For 9 films that contain potassium the table gives electron affinity, band gap and ionisation energy. The numbers were calculated with HSE06@PBE, run in GPAW. The crystal structures were relaxed beforehand with r2SCAN, a different method from the one used here.

\begin{tabular}{lrrrrr}
\hline
crystal & crystal structure & film & electron affinity (eV) & band gap (eV) & ionisation energy (eV) \\
\hline
KAsF6(11-20) & R-3 & 11.1 Å & 3.41 & 8.0 & 11.40 \\
K4HfCS6(010) & Imm2 & 11.3 Å & 2.70 & 2.8 & 5.54 \\
KBrO3(11-20) & R3m & 11.9 Å & 2.04 & 5.5 & 7.52 \\
KBiS2(11-20) & R-3m & 4.2 Å & 1.90 & 3.1 & 5.00 \\
KSeCN(010) & Pbcm & 6.7 Å & 1.66 & 4.7 & 6.35 \\
KSrCO3F(11-20) & P-6m2 & 13.1 Å & 1.52 & 5.3 & 6.86 \\
K2SiF6(110) & Fm-3m & 8.6 Å & 1.21 & 8.9 & 10.09 \\
KClO3(11-20) & R3m & 5.7 Å & 0.82 & 6.8 & 7.66 \\
CsKF2(110) & P4/mmm & 8.6 Å & 0.67 & 6.2 & 6.88 \\
\hline
\end{tabular}

On the whole, the crystals with a higher ionisation energy are also the ones with a larger band gap. The trend fails for KAsF6(11-20) and K2SiF6(110). KAsF6(11-20) leads in ionisation energy, 11.40 eV to 10.09 eV, and yet its band gap of 8.0 eV is smaller than the 8.9 eV of K2SiF6(110). The 4 crystals that contain fluorine have a mean band gap of 7.1 eV. For the others it is 4.6 eV.